# Table of formation energy and mean nearest-neighbour distance for crystals of space group P2/m

Calculations with PET-MAD-S 1.6 in UPET 0.3.1 gave the formation energy and mean nearest-neighbour distance of 8 crystals of space group P2/m. The table shows the results. The mean atomic mass comes from the chemical formula, not from the calculations.

| crystal | formation energy (eV/atom) | mean atomic mass (u) | mean nearest-neighbour distance (Å) |
|---|---|---|---|
| MgInTe2I | -0.6107 | 104 | 2.88 |
| TaMo5 | -0.0560 | 110 | 2.73 |
| MgInSe2I | -0.8079 | 85 | 2.70 |
| LiAu | -0.4813 | 102 | 2.66 |
| MgInS2I | -0.8814 | 66 | 2.59 |
| Y6ScInN8 | -1.7622 | 50 | 2.39 |
| ZrTa2Mo3C6 | -0.3670 | 68 | 2.18 |
| ScGaN2 | -1.1838 | 36 | 2.14 |

The mean nearest-neighbour distance ranges from 2.14 Å for ScGaN2 to 2.88 Å for MgInTe2I. In most cases, a larger mean nearest-neighbour distance comes with a higher mean atomic mass. MgInTe2I and TaMo5 break the pattern. The mean nearest-neighbour distance is 2.88 Å for MgInTe2I and 2.73 Å for TaMo5. The mean atomic mass is 104 u for MgInTe2I and 110 u for TaMo5, so that of MgInTe2I is lower.